Bulk modulus and Poisson's ratio of crystals of four elements

Here I have collected bulk modulus and Poisson's ratio for 7 crystals of four elements. All values were calculated with PET-OMat-S, using UPET.

```
crystal      structure  bulk modulus (GPa)  Poisson's ratio
Na2GePbS4         C2/m               24.05            0.186
AlGaInSb3           Cm               42.30            0.269
Cd3TeSeS          P3m1               42.38            0.346
In2NiCu2Ag3       Amm2               96.66            0.373
AlB4P4N            R3m              154.56            0.161
TaWMoAs3            R3              184.31            0.255
TiTaNbC3          I4mm              281.34            0.239
```

The Poisson's ratio is highest for In2NiCu2Ag3, with 0.373, and lowest for AlB4P4N, with 0.161. There is no clear link between bulk modulus and Poisson's ratio in this set.

It should be kept in mind that calculations like these do not show which of the crystals can be made. Some have so far been described only on paper.